# Computed volume per atom and density for a set of crystals of space group P3m1 that contain sulfur

The following table holds results for 15 crystals of space group P3m1 that contain sulfur, namely their volume per atom and density. These were computed with optB88-vdW in SIESTA. The mean atomic mass in the table is not a result of the calculations. It follows directly from the chemical formula.

| crystal | mean atomic mass (u) | volume per atom (Å³) | density (g/cm³) |
|---|---|---|---|
| ZnBeS2 | 34.6 | 17.379 | 3.3 |
| NaNiCuS2 | 41.9 | 16.852 | 4.1 |
| Al4Se3S | 47.1 | 25.045 | 3.1 |
| TiNbMo2S8 | 49.1 | 18.917 | 4.3 |
| Mg3HgSeS3 | 56.1 | 25.100 | 3.7 |
| NbCrSe2S2 | 61.2 | 19.837 | 5.1 |
| Zr2TeS3 | 67.7 | 25.120 | 4.5 |
| Ga4Se3S | 68.5 | 25.133 | 4.5 |
| Ga4TeSeS2 | 68.7 | 25.336 | 4.5 |
| In2CdAg2S5 | 71.8 | 26.983 | 4.4 |
| Ga2In2Se3S | 79.8 | 27.619 | 4.8 |
| In2Ag2HgS5 | 80.6 | 27.235 | 4.9 |
| Cd4Te2SeS | 102.0 | 32.082 | 5.3 |
| Ga2Tl2Se3S | 102.1 | 28.455 | 6.0 |
| HgPbS2 | 118.0 | 31.528 | 6.2 |

The two ends of the volume per atom column are Cd4Te2SeS, whose value of 32.082 Å³ is the largest, and NaNiCuS2, whose value of 16.852 Å³ is the smallest. The mean atomic mass mostly follows the volume per atom, so that a larger volume per atom tends to come with a higher mean atomic mass. This does not hold for ZnBeS2 and NaNiCuS2. Although ZnBeS2 has the larger volume per atom of the two (17.379 Å³ against 16.852 Å³), its mean atomic mass is lower, at 34.6 u against 41.9 u. These results do not tell whether every crystal listed can actually be made. Some are known only from calculations.